For 6 crystals of space group R3, the table gives the minimum direct gap, volume per atom, effective hole mass and maximum atomic spin moment as calculated with PBEsol in VASP.

<table>
<tr><th>crystal</th><th>minimum direct gap (eV)</th><th>volume per atom (Å³)</th><th>hole mass (mₑ)</th><th>max. spin moment of an atom (μB)</th></tr>
<tr><td>InNi2PO6</td><td>1.04</td><td>9.620</td><td>2.909</td><td>1.4</td></tr>
<tr><td>BaZrFe2O6</td><td>0.91</td><td>12.092</td><td>2.766</td><td>3.6</td></tr>
<tr><td>BaHfFe2O6</td><td>0.89</td><td>12.074</td><td>2.298</td><td>3.7</td></tr>
<tr><td>TiMn2SnO6</td><td>0.74</td><td>11.220</td><td>1.420</td><td>4.3</td></tr>
<tr><td>BaTiFe2O6</td><td>0.72</td><td>11.582</td><td>1.647</td><td>3.6</td></tr>
<tr><td>BaFe2SnO6</td><td>0.45</td><td>12.129</td><td>1.771</td><td>3.7</td></tr>
</table>

On the whole, the crystals with the larger effective hole mass have the smaller maximum atomic spin moment. The tendency fails for BaHfFe2O6 against BaTiFe2O6: the effective hole mass of BaHfFe2O6 is larger (2.298 mₑ versus 1.647 mₑ), and still its maximum atomic spin moment is larger (3.7 μB versus 3.6 μB). Of all entries, TiMn2SnO6 shows the largest maximum atomic spin moment (4.3 μB), while InNi2PO6 shows the smallest maximum atomic spin moment (1.4 μB).

Such calculations say nothing about whether each crystal can be made. Some of the crystals listed exist only on paper.